For this exercise we calculated the product of resistivity and mean free path and transverse speed of sound of 8 crystals that contain silicon with PBEsol, using VASP, and collected the results in the table.

```
crystal     structure  resistivity × mean free path (×10⁻¹⁶ Ω m²)  transverse speed of sound (km/s)
HfPtRuSi2       I-4m2                                       13.11                             2.859
YNi2Si2        I4/mmm                                        9.77                             3.531
NiIrSi2          Pmm2                                       14.63                             3.133
MoSi2          I4/mmm                                       51.53                             5.471
Ni3Si      Cu3Au type                                       24.66                             3.799
HfTaSi           Ima2                                       13.75                             3.116
Hf2Si          I4/mcm                                       18.80                             2.999
AlRu3Si2        P-3m1                                       12.42                             3.840
```

No crystal in the table exceeds MoSi2 in transverse speed of sound (5.471 km/s), and none falls below HfPtRuSi2 (2.859 km/s). For these crystals, the product of resistivity and mean free path and the transverse speed of sound appear to vary independently of each other. If we take only the 3 crystals that contain hafnium, we find a mean transverse speed of sound of 2.991 km/s, compared with 3.955 km/s for all others.